### Crystals that contain sodium and their calculated minimum direct gaps

For 17 crystals that contain sodium, the minimum direct gaps listed here were obtained from calculations with LDA (VWN), carried out in FLEUR MaX-R8.1. The crystal structures had previously been relaxed with PBEsol, and these calculations were made on the relaxed structures. Unlike the other columns, the mean atomic mass requires no calculation, being fixed by the formula.

| crystal | structure | mean atomic mass (u) | minimum direct gap (eV) |
|---|---|---|---|
| NaInSe2 | R-3m | 73.94 | 1.065 |
| Na3I2Br | P4/mmm | 67.11 | 2.290 |
| NaTl2RhF6 | Fm-3m | 64.86 | 1.594 |
| NaSbS2 | R-3m | 52.22 | 1.143 |
| Ba2NaBrO6 | Fm-3m | 47.35 | 0.717 |
| NaCu3O2 | R-3m | 40.94 | 1.308 |
| NaMgAs | P4/nmm | 40.74 | 0.894 |
| Na5BrCl4 | R-3m | 33.67 | 3.932 |
| NaNbO3 | R3m | 32.78 | 3.210 |
| KNa2Cl3 | Immm | 31.90 | 4.660 |
| Na2TiMoO6 | R3 | 28.58 | 1.961 |
| Na2PtH6 | Fm-3m | 27.46 | 4.071 |
| Na3P | P6_3/mmc | 24.99 | 0.382 |
| Na2CaOF2 | P4/mmm | 23.34 | 2.024 |
| Na2O | rutile | 20.66 | 1.031 |
| Na2O | antifluorite | 20.66 | 1.916 |
| Na2O | Pn-3m | 20.66 | 0.637 |

At the upper end of the range in minimum direct gap stands KNa2Cl3, with 4.660 eV. At the lower end stands Na3P, with 0.382 eV. The minimum direct gap and the mean atomic mass do not appear to be related in any systematic way here.